The table lists 10 films that contain zirconium. For each crystal it gives the ionisation energy, band gap and electron affinity. All values were calculated with HSE06@PBE in GPAW 26.7.0. Before these calculations, the structures had been relaxed with PBE.

```
crystal            crystal structure                     film  ionisation energy (eV)  band gap (eV)  electron affinity (eV)
Zr2SO3(010)                        –   10 Å, S at the surface                     7.6           3.60                    4.01
ZrGeSeO3(001)                      –  11 Å, Se at the surface                     5.2           1.19                    4.01
Zr2SeO3(010)                       –  10 Å, Se at the surface                     7.0           3.02                    3.94
Zr2Rh2BiSb(11-20)                R3m                    9.0 Å                     4.0           0.50                    3.54
ZrGeTe4(110)                  Cmc2_1                    3.8 Å                     5.4           1.99                    3.45
ZrSO(001)                      P2_13                    5.7 Å                     6.2           3.52                    2.65
MgZrO3(11-20)                    R3c                    8.0 Å                     7.8           5.27                    2.52
ZrSiO4(100)                    I-4m2                    7.5 Å                     7.1           4.85                    2.25
ZrO2(100)                   P4_2/nmc                    3.6 Å                     7.4           5.42                    1.99
ZrHfO4(010)                     Pmmn                    5.4 Å                     6.1           4.39                    1.67
```

Crystals with a higher ionisation energy mostly have a larger band gap as well. This is a tendency, not a strict rule. Zr2SO3(010) and ZrSiO4(100) go against this tendency. Zr2SO3(010) has the higher ionisation energy, 7.6 eV against 7.1 eV. Yet its band gap is smaller, 3.60 eV against 4.85 eV. Compare also Zr2SeO3(010) with ZrHfO4(010). The ionisation energy is higher for Zr2SeO3(010), at 7.0 eV against 6.1 eV. The band gap does not follow. For Zr2SeO3(010) it is 3.02 eV, and for ZrHfO4(010) it is 4.39 eV, so it is smaller for Zr2SeO3(010). The largest band gap belongs to ZrO2(100), with 5.42 eV. The smallest belongs to Zr2Rh2BiSb(11-20), with 0.50 eV.